Calculations with VASP at the PBEsol level furnish the formation energies of the 20 crystals of space group P3m1 collected in the following table. The column giving the mean atomic mass is derived from the formula, not from the calculations.

| crystal | mean atomic mass (u) | formation energy (eV/atom) |
|---|---|---|
| Pt4TeSe4S3 | 110.00 | -0.396 |
| CoCuAu | 106.48 | 0.238 |
| Al5In3Sb8 | 90.84 | -0.072 |
| WSnC2 | 81.64 | 0.808 |
| ScIn4BAs5N | 75.31 | -0.050 |
| Mg6Te5Se | 71.90 | -0.875 |
| NbRuN | 69.33 | -0.266 |
| Fe3Co10Pt | 68.00 | 0.078 |
| Zr3Hf2NbN6 | 67.30 | -1.824 |
| AlInAsN | 57.68 | -0.118 |
| AlSbP2 | 52.67 | -0.028 |
| Si3Sn | 50.74 | 0.136 |
| HfNb2V3N6 | 50.10 | -1.292 |
| AlGaAsP3 | 44.09 | -0.104 |
| Al4B2As5N | 43.18 | 0.150 |
| Si2Ge | 42.93 | 0.012 |
| HfSi5Ge2C4 | 42.68 | 0.146 |
| MgCdNF | 42.43 | -0.971 |
| ZrSi5Ge2C4 | 35.41 | 0.157 |
| InB3AsN3 | 33.02 | -0.096 |

The formation energy does not appear to follow the mean atomic mass in any consistent way here. Of the crystals in the table, WSnC2 has the highest formation energy, at 0.808 eV/atom, and Zr3Hf2NbN6 the lowest, at -1.824 eV/atom.